Table of mean nearest-neighbour distance and maximum atomic spin moment for crystals of space group P4mm

I ran r2SCAN calculations in VASP for 9 crystals of space group P4mm, and the table gives the mean nearest-neighbour distance and maximum atomic spin moment that came out of them. The column for mean atomic mass needs no calculation. It follows from the formula of each crystal.

| crystal | mean nearest-neighbour distance (Å) | mean atomic mass (u) | max. spin moment of an atom (μB) |
|---|---|---|---|
| MnNi9PdPt | 2.524 | 74 | 3.66 |
| MnFe2Co | 2.463 | 56 | 3.40 |
| FeCoNiPt | 2.429 | 92 | 3.21 |
| Fe3Pb | 2.678 | 94 | 2.91 |
| FeCoNi2 | 2.456 | 58 | 2.90 |
| WMoP2O10 | 1.630 | 36 | 1.34 |
| Al5CoNi3Cu | 2.476 | 43 | 0.77 |
| Ti2Ta2Cu5Ag | 2.631 | 88 | 0.36 |
| Ti2Cu5AgMo2 | 2.588 | 71 | 0.34 |

Of all the crystals here, MnNi9PdPt has the largest maximum atomic spin moment (3.66 μB), while Ti2Cu5AgMo2 has the smallest (0.34 μB). Knowing the mean nearest-neighbour distance of a crystal in this table tells me little about its maximum atomic spin moment. I find almost the same mean nearest-neighbour distance for MnFe2Co and Al5CoNi3Cu, 2.463 Å against 2.476 Å, while the maximum atomic spin moment differs clearly: 3.40 μB against 0.77 μB. Averaged over the 3 crystals that contain copper, the maximum atomic spin moment is 0.49 μB, compared with 2.90 μB for the remaining crystals.